Crystals of space group R-3m and their elastic constant C13 and elastic constant C11

Listed here are 18 crystals of space group R-3m with their elastic constant C13 and elastic constant C11. All values were calculated with LDA in SIESTA.

| crystal | C13 (GPa) | C11 (GPa) |
|---|---|---|
| C | -15.1 | 1080 |
| SnC | 36.1 | 230 |
| InAgO2 | 101.9 | 183 |
| SiGe | 35.8 | 162 |
| SrSi2 | 31.8 | 129 |
| In2S3 | 24.8 | 125 |
| InAgSe2 | 64.9 | 122 |
| CaCN2 | 65.5 | 110 |
| Sb | 29.6 | 108 |
| CdGeN2 | 81.2 | 106 |
| MgPbSe2 | 46.9 | 102 |
| CsCd4P3 | 33.9 | 99 |
| CaPbSe2 | 44.6 | 97 |
| Sc2Te2Se | 19.8 | 92 |
| SrPbSe2 | 42.5 | 90 |
| Bi2Te2S | 28.9 | 88 |
| Sc2Te3 | 19.9 | 79 |
| LiIn3O2 | 50.9 | 68 |

Between elastic constant C11 and elastic constant C13, the table shows no evident trend. Among these crystals, the highest elastic constant C13 belongs to InAgO2, at 101.9 GPa, and the lowest to C, at -15.1 GPa. The elastic constant C13 falls steadily along MgPbSe2 46.9 GPa, CaPbSe2 44.6 GPa, SrPbSe2 42.5 GPa, where a single element is replaced by the next one down its group. The 4 crystals that contain indium have a mean elastic constant C13 of 60.6 GPa, while the others average 35.8 GPa.